**Distance to the site's neighbours and change in volume per atom for a set of point defects in crystals that contain tantalum**

Calculated distance to the site's neighbours and change in volume per atom are given for 10 point defects in crystals that contain tantalum. The calculations used PET-OMat-S and were run in UPET 0.3.1.

```
crystal,crystal structure,defect,mean distance to neighbours (Å),change in volume (%)
NaLiTa2O6,R3,"Mo-doped, cell of 40 atoms",1.9899,-0.4
Ta2NbC3,Immm,10% Mn,2.1813,-1.0
TaC,rock salt,"Nb-doped, cell of 32 atoms",2.2633,0.1
TiTaCoRu,P4mm,12.5% Ni,2.8569,0.0
Li2TaNbO6,R3,"Mo-doped, cell of 40 atoms",1.9970,-0.3
ZrTaC2,P-3m1,"Hf-doped, cell of 36 atoms",2.3125,-0.2
TaNbAsP,Cm,"25% Zr, −0.75% biaxial strain in the (010) plane",2.6392,1.1
Ta2Si,I4/mcm,6.25% Hf,3.0488,0.8
HfTa2C3,P-3m1,"Mn-doped, cell of 24 atoms",2.2017,-1.5
Ta,bcc,"Nb-doped, cell of 32 atoms",2.8629,0.0
```

At the upper end of the distance to the site's neighbours range is Ta2Si with 6.25% Hf with 3.0488 Å. At the lower end is Mo-doped NaLiTa2O6 with 1.9899 Å. In general, the distance to the site's neighbours is larger where the change in volume per atom is larger. The relation is a tendency, not a rule. A counterexample is Mo-doped NaLiTa2O6 against Mn-doped HfTa2C3: its change in volume per atom is larger (-0.4 % against -1.5 %), but its distance to the site's neighbours of 1.9899 Å is smaller than the 2.2017 Å of Mn-doped HfTa2C3. Another case: with change in volume per atom values of 1.1 % for TaNbAsP with 25% Zr and 0.0 % for Nb-doped Ta, TaNbAsP with 25% Zr has the larger change in volume per atom, while its distance to the site's neighbours of 2.6392 Å is smaller than the value of 2.8629 Å found for Nb-doped Ta.